Effective electron mass and lattice parameter c of 10 crystals of space group I-42d that contain sulfur, from HSE06 calculations in VASP.

```
crystal,electron mass (mₑ),c (Å)
GaAuS2,0.12,10.6254
InAgS2,0.16,11.3485
AgGaS2,0.19,10.4503
GaCuS2,0.20,10.5213
MgHgS2,0.21,11.6431
NaInS2,0.30,10.5164
ZnBeS2,0.38,10.1182
SnS2,0.40,9.8102
SiS2,0.50,8.6668
GeS2,0.72,9.0194
```

Of all entries, MgHgS2 has the largest lattice parameter c and SiS2 the smallest lattice parameter c, with 11.6431 Å and 8.6668 Å. On the whole, the larger the effective electron mass, the smaller the lattice parameter c. For MgHgS2 the effective electron mass is larger than for GaAuS2 (0.21 mₑ, 0.12 mₑ), but the lattice parameter c is larger (11.6431 Å, 10.6254 Å). With one element replaced down its group (SiS2 8.6668 Å, GeS2 9.0194 Å, SnS2 9.8102 Å), lattice parameter c goes up at each step.